## Maximum zone-centre phonon frequency without LO shift and static permittivity in a set of crystals of space group C2/m that contain carbon

The table lists the maximum zone-centre phonon frequency without LO shift and static permittivity of 8 crystals of space group C2/m that contain carbon. All values were calculated with r2SCAN in the unnamed code.

```
crystal,"max. phonon at Γ, no LO shift (cm⁻¹)",static relative permittivity
Mg2ZnC3N6,2119.97,11
CaC2,1931.31,9
BaC2,1898.71,10
ZnCd2C3N6,2049.06,13
SrC2,1920.12,8
Y2C3N6,2104.99,11
ThCN,1897.83,19
MgC2,1948.17,13
```

ThCN has the highest static permittivity in the table, at 19. SrC2 has the lowest, at 8. The maximum zone-centre phonon frequency without LO shift does not follow the static permittivity in any clear way here. Take MgC2 13, CaC2 9, SrC2 8, BaC2 10. These crystals differ in one element only, which moves down its group. The static permittivity does not change in one direction throughout. 4 crystals in the table contain nitrogen. Their mean static permittivity is 14. The mean for the other crystals is 10.